### Mean nearest-neighbour distance and formation energy across crystals that contain indium

The table lists the mean nearest-neighbour distance and formation energy of 9 crystals that contain indium, calculated with PET-OMat-S in UPET.

| crystal | structure | mean nearest-neighbour distance (Å) | formation energy (eV/atom) |
|---|---|---|---|
| GaIn5N6 | P-6m2 | 2.1606 | 0.127 |
| In3Bi | Fm-3m | 3.3620 | 0.028 |
| In2Ni6C | Fm-3m | 2.0846 | -0.125 |
| AlIn3BiAs3 | Amm2 | 2.6611 | -0.141 |
| AlGaIn2Sb3As | Cm | 2.6396 | -0.162 |
| Al2GaIn2P5 | Imm2 | 2.4190 | -0.420 |
| Al2GaInP4 | Cm | 2.3967 | -0.458 |
| ScIn2N3 | P-3m1 | 2.3091 | -0.465 |
| La2Al2InSb | Imm2 | 2.8863 | -0.549 |

At 0.127 eV/atom, the formation energy of GaIn5N6 is the highest in the set. La2Al2InSb has the lowest, -0.549 eV/atom. The table shows no clear relation between the formation energy and the mean nearest-neighbour distance.